**On the formation energy, density and mean nearest-neighbour distance of crystals that contain copper**

What follows is a table of 8 crystals that contain copper together with their formation energy, density and mean nearest-neighbour distance. The values are not measured but calculated, using rVV10 as implemented in VASP.

| crystal | structure | formation energy (eV/atom) | density (g/cm³) | mean nearest-neighbour distance (Å) |
|---|---|---|---|---|
| CuIrWMo | Pmm2 | −0.009 | 14.84 | 2.73 |
| Cu2AuPt | F-43m | 0.023 | 14.14 | 2.71 |
| InCu2Au | F-43m | 0.024 | 10.99 | 2.78 |
| Ta2Al3Cu | R-3m | −0.366 | 9.19 | 2.64 |
| TlCu2BSe4 | I-4 | −0.103 | 6.14 | 2.29 |
| CuBSe2 | I-42d | −0.077 | 5.45 | 2.19 |
| ZnCuO2 | P4mm | −0.877 | 5.35 | 1.99 |
| CuAgTcCl6 | R3 | −0.715 | 4.03 | 2.34 |

- Of the crystals listed, InCu2Au has the highest formation energy, 0.024 eV/atom, and ZnCuO2 the lowest, at −0.877 eV/atom.
- A tendency can be seen between the two properties, in that a higher formation energy usually comes with a higher density.
- Compare InCu2Au and CuIrWMo. Although the formation energy of InCu2Au is higher (0.024 eV/atom against −0.009 eV/atom), its density (10.99 g/cm³) is lower than the 14.84 g/cm³ of CuIrWMo.
- CuBSe2 and Ta2Al3Cu form another such case. The formation energy of CuBSe2 (−0.077 eV/atom) is higher than that of Ta2Al3Cu (−0.366 eV/atom), and still the density of CuBSe2 is lower, at 5.45 g/cm³ compared with 9.19 g/cm³.